The following table holds calculated substitution energy and density of states near the Fermi level for 12 point defects in crystals that contain oxygen. We run all calculations with PBE in SIESTA.

| crystal | crystal structure | defect | substitution energy (eV) | DOS within 0.4 eV of the Fermi level (states/eV per atom) |
|---|---|---|---|---|
| Sr2HfRuO6 | C2/m | Ag-doped, cell of 40 atoms | 6.076 | 0.27 |
| TiV3O8 | Cmmm | N-doped, cell of 24 atoms | 2.753 | 0.38 |
| TiCrO4 | Cmmm | V-doped, cell of 24 atoms | 1.584 | 0.30 |
| SrFeCO2 | P4/mmm | Ni-doped, cell of 30 atoms | 1.282 | 0.36 |
| VO2 | P4_2/mnm | Cr-doped, cell of 24 atoms | 1.219 | 0.49 |
| VO | I4/mmm | Fe-doped, cell of 32 atoms | 1.109 | 0.52 |
| Ba2TiNbO6 | P4/mmm | Mg-doped, cell of 40 atoms | 0.763 | 0.13 |
| IrO2 | P4_2/mnm | F-doped, cell of 24 atoms | 0.358 | 0.48 |
| TiO | Pm-3m | F-doped, cell of 24 atoms | 0.041 | 0.59 |
| LiAg2AsO4 | I-42m | Hg-doped, cell of 32 atoms | -0.017 | 0.10 |
| IrWO4 | Cmmm | Mo-doped, cell of 24 atoms | -0.090 | 0.33 |
| TiIrO4 | Cmmm | In-doped, cell of 24 atoms | -1.413 | 0.37 |

At the top of the range for substitution energy stands Ag-doped Sr2HfRuO6 with 6.076 eV. At the bottom stands In-doped TiIrO4 with -1.413 eV. We find no clear link between density of states near the Fermi level and substitution energy in these data. The 3 crystals that contain iridium have a mean substitution energy of -0.382 eV, the others one of 1.646 eV.

The defect energies assume neutral defects and atoms exchanged with the pure elements.